### Calculated volume per atom, density and density of states near the Fermi level of crystals of space group P4/mmm

We list below the volume per atom, density and density of states near the Fermi level of 7 crystals of space group P4/mmm. None of these numbers is measured: all come from r2SCAN calculations run in GPAW 26.7.0.

```
crystal	volume per atom (Å³)	density (g/cm³)	DOS within 0.2 eV of the Fermi level (states/eV per atom)
LiZnH2	9.116	3.4	0.1
Zn2Sn2TeSe3	24.131	6.3	0.2
LiAs	16.155	4.2	0.2
Hg2Pt	22.522	14.7	0.3
Al2Pt	17.563	7.8	0.4
Hg4TeSe2S	24.569	9.5	0.5
CaMg2Pb	27.845	4.4	0.5
```

Crystals with a larger volume per atom mostly have a higher density of states near the Fermi level as well. Zn2Sn2TeSe3 and Al2Pt go against this. Although Zn2Sn2TeSe3 has the larger volume per atom of the two (24.131 Å³ and 17.563 Å³), its density of states near the Fermi level of 0.2 states/eV per atom is lower than the 0.4 states/eV per atom of Al2Pt.